This brief covers 10 point defects in crystals that contain oxygen. For each, it gives distance to the site's neighbours, change in volume per atom and substitution energy. The values come from r2SCAN calculations run in the unnamed code.

| crystal | crystal structure | defect | mean distance to neighbours (Å) | change in volume (%) | substitution energy (eV) |
|---|---|---|---|---|---|
| TiO2 | I4_1/amd | Ru-doped, cell of 30 atoms | 1.97 | 0.597 | 7.488 |
| Ba2NbGaO6 | P4/mmm | N-doped, cell of 40 atoms | 2.01 | 0.396 | 5.460 |
| RuO2 | P4_2/mnm | S-doped, cell of 24 atoms | 2.13 | 3.859 | 2.557 |
| PbO2 | Pnma | Ga-doped, cell of 24 atoms | 2.19 | -1.515 | -0.107 |
| HfO2 | P4_2/nmc | Er-doped, cell of 24 atoms | 2.20 | 0.727 | 2.257 |
| Ba2CuO3 | Immm | S-doped, cell of 30 atoms | 2.27 | 4.214 | 2.271 |
| La2O3 | P-3m1 | V-doped, cell of 45 atoms | 2.55 | -0.724 | 3.628 |
| BaWO4 | I4_1/a | Ca-doped, cell of 24 atoms | 2.60 | -5.656 | 0.603 |
| LaAlO3 | R-3c | Er-doped, cell of 40 atoms | 2.64 | -0.873 | 0.193 |
| BaTiO3 | Amm2 | Ce-doped, cell of 30 atoms | 2.74 | -3.214 | -0.731 |

The distance to the site's neighbours and the substitution energy tend to move in opposite directions. Crystals with a larger distance to the site's neighbours mostly have a lower substitution energy. Compare V-doped La2O3 with Ga-doped PbO2. The distance to the site's neighbours of V-doped La2O3 is larger, at 2.55 Å against 2.19 Å. The substitution energy of V-doped La2O3 is higher, at 3.628 eV against -0.107 eV. This breaks the trend. For distance to the site's neighbours, Ce-doped BaTiO3 leads with 2.74 Å. Ru-doped TiO2 comes last with 1.97 Å.